**Nitrogen interstitials: density of states near the Fermi level and defect formation energy**

Listed: density of states near the Fermi level and defect formation energy of 18 nitrogen interstitials. All values were calculated with PBE in VASP.

\begin{tabular}{lrrrr}
\hline
crystal & crystal structure & defect & DOS within 0.4 eV of the Fermi level (states/eV per atom) & defect formation energy (eV) \\
\hline
Zr & hcp & N interstitial, cell of 37 atoms & 1.060 & -3.7 \\
FeCo2MoP2 & P-62m & N interstitial, cell of 37 atoms & 0.782 & 2.4 \\
Cu2Ir & CdI2 type & N interstitial, −1.5\% biaxial strain in the (0001) plane, cell of 28 atoms & 0.618 & 2.3 \\
Ni2B & I4/mcm & N interstitial, cell of 25 atoms & 0.540 & 1.9 \\
PtTe & R-3m & N interstitial, cell of 29 atoms & 0.469 & 2.9 \\
WMoN2 & Imm2 & N interstitial, cell of 33 atoms & 0.461 & 3.6 \\
In & I4/mmm & N interstitial, cell of 28 atoms & 0.457 & 1.3 \\
Al & hcp & N interstitial, −2.4\% biaxial strain in the (0001) plane, cell of 37 atoms & 0.394 & -0.7 \\
Ta6C2N & P312 & N interstitial, cell of 28 atoms & 0.375 & -0.4 \\
ZnAl6 & R-3m & N interstitial, cell of 29 atoms & 0.355 & -0.8 \\
TaMoN & P4/nmm & N interstitial, cell of 25 atoms & 0.337 & 0.9 \\
Al2Cu & I4/mcm & N interstitial, cell of 25 atoms & 0.323 & -1.0 \\
HfTi2CN2 & I4/mmm & N interstitial, cell of 31 atoms & 0.307 & 2.7 \\
ZrHfCu2Si4 & P4mm & N interstitial, cell of 33 atoms & 0.303 & 0.4 \\
Zr3Hf2N5 & R-3m & N interstitial, cell of 31 atoms & 0.284 & 2.8 \\
Zr2HfN3 & P2/m & N interstitial, cell of 25 atoms & 0.267 & 2.9 \\
PtSi & Pnma & N interstitial, cell of 33 atoms & 0.220 & 1.9 \\
NbN & WC type & N interstitial, −0.5\% biaxial strain in the (0001) plane, cell of 37 atoms & 0.157 & 6.4 \\
\hline
\end{tabular}

The defect formation energy does not follow the density of states near the Fermi level in any clear way here. The highest density of states near the Fermi level in the table is found for the N interstitial in Zr (1.060 states/eV per atom), the lowest for the N interstitial in NbN (0.157 states/eV per atom).